## The surface energy and work function of films with (10-10) faces

Below, the surface energy and work function of 10 films with (10-10) faces are shown. These values were obtained from PBEsol calculations in VASP 6.6.1.

| crystal | crystal structure | film | surface energy (J/m²) | work function (eV) |
|---|---|---|---|---|
| Ta5NbN6(10-10) | P-62m | 9.0 Å | 3.532 | 4.7 |
| MnFeTe2(10-10) | P-3m1 | 10.6 Å | 0.764 | 4.6 |
| TiReSi(10-10) | P-62m | 19.5 Å | 3.026 | 4.6 |
| CoCu2Au3Sn6(10-10) | P-3m1 | 3.6 Å | 0.780 | 4.5 |
| AlGa(10-10) | R-3m | 8.3 Å | 0.752 | 4.2 |
| ScHf2C3(10-10) | P-3m1 | 11.3 Å | 3.902 | 4.0 |
| In5Sn(10-10) | R32 | 8.2 Å | 0.461 | 3.9 |
| Ti2NbN3(10-10) | P-3m1 | 10.4 Å | 2.773 | 3.9 |
| LuS(10-10) | NiAs type | 15.7 Å | 1.056 | 3.7 |
| TiN(10-10) | NiAs type | 5.0 Å | 2.352 | 3.4 |

The surface energy ranges from 0.461 J/m² for In5Sn(10-10) to 3.902 J/m² for ScHf2C3(10-10). The surface energy and the work function are not related in any clear way here.